The following table holds calculated values. It gives the densities of states near the Fermi level for 11 crystals that contain platinum. The calculations used r2SCAN in the unnamed code. The crystal structures had been relaxed beforehand with a different method, PBEsol. Mean atomic mass comes directly from the formula. The calculations do not produce it.

```
crystal,structure,mean atomic mass (u),DOS within 0.2 eV of the Fermi level (states/eV per atom)
Ti3PtSi4,Pm,56,0.57
Ni3PtSi3Ge,Pm,66,0.29
Fe5Pd4Pt,P4/mmm,90,0.57
FeNi2Pt,Cmmm,92,0.72
YGa3Pt,I-4m2,99,0.39
PdPt3Si4,Pm,100,0.22
PdPtSiGe,P2_1/m,101,0.26
NiPtGe,Pmmn,109,0.47
PdPtSn8,C222,125,0.33
ZnPt,CsCl type,130,0.45
YPt5,P6/mmm,177,0.63
```

No clear link between the mean atomic mass and the density of states near the Fermi level appears in this table. No crystal in the table has a density of states near the Fermi level above that of FeNi2Pt, which is 0.72 states/eV per atom. None has a density of states near the Fermi level below that of PdPt3Si4, which is 0.22 states/eV per atom. Of the crystals in the table, 4 contain silicon. For these, the density of states near the Fermi level averages 0.33 states/eV per atom. For the rest, it averages 0.51 states/eV per atom.